### Crystals of space group Imma: isotopically pure lattice thermal conductivity at 300 K, lattice parameter b and band gap

We calculated the isotopically pure lattice thermal conductivity at 300 K, lattice parameter b and band gap of 9 crystals of space group Imma with r2SCAN, using the unnamed plane-wave code, and collect the values below. These results say nothing about whether every crystal here can be made. Some of them exist only on paper.

| crystal | lattice thermal conductivity at 300 K, single isotopes (W/(m K)) | b (Å) | band gap (eV) |
|---|---|---|---|
| InGaZnO4 | 14.06 | 6.185 | 2.29 |
| MgGaInO4 | 15.91 | 6.195 | 2.93 |
| Mg2SnO4 | 24.86 | 6.217 | 3.46 |
| Zn2SnO4 | 13.36 | 6.236 | 1.59 |
| GaInCdO4 | 11.80 | 6.413 | 1.71 |
| Cd2SnO4 | 9.24 | 6.457 | 0.85 |
| Ca2SnO4 | 12.87 | 6.645 | 2.70 |
| PtSnS4 | 14.88 | 7.355 | 0.93 |
| PtSnSe4 | 8.71 | 7.697 | 0.52 |

The table shows a tendency for the band gap to rise along with the isotopically pure lattice thermal conductivity at 300 K. PtSnS4 and Ca2SnO4 go against this tendency. PtSnS4 has the higher isotopically pure lattice thermal conductivity at 300 K (14.88 W/(m K) against 12.87 W/(m K)), yet its band gap, 0.93 eV, is smaller than that of Ca2SnO4, 2.70 eV. Of all entries, Mg2SnO4 has the highest isotopically pure lattice thermal conductivity at 300 K, 24.86 W/(m K), and PtSnSe4 the lowest, 8.71 W/(m K).